## Computed band gaps of crystals of the CdI2 type

The table below covers 10 crystals of the CdI2 type. Its columns give the band gaps. None of these values was measured. They come from LDA calculations in FLEUR MaX-R8.1. The crystal structures were relaxed beforehand with a different method, r2SCAN+rVV10. No calculation is behind the mean atomic mass. You can read it off the formula.

```
crystal  mean atomic mass (u)  band gap (eV)
PbI2                    153.7           2.06
CdI2                    122.1           2.12
MgI2                     92.7           3.34
MoTe2                   117.0           0.00
VTe2                    102.0           0.00
PtTe2                   150.1           0.00
TiS2                     37.3           0.00
PtO2                     75.7           1.24
PtS2                     86.4           0.49
PtSe2                   117.7           0.00
```

The 3 crystals that contain iodine have a mean band gap of 2.51 eV. For the others the mean is 0.25 eV. The mean atomic mass and the band gap do not follow each other in any clear way in this set.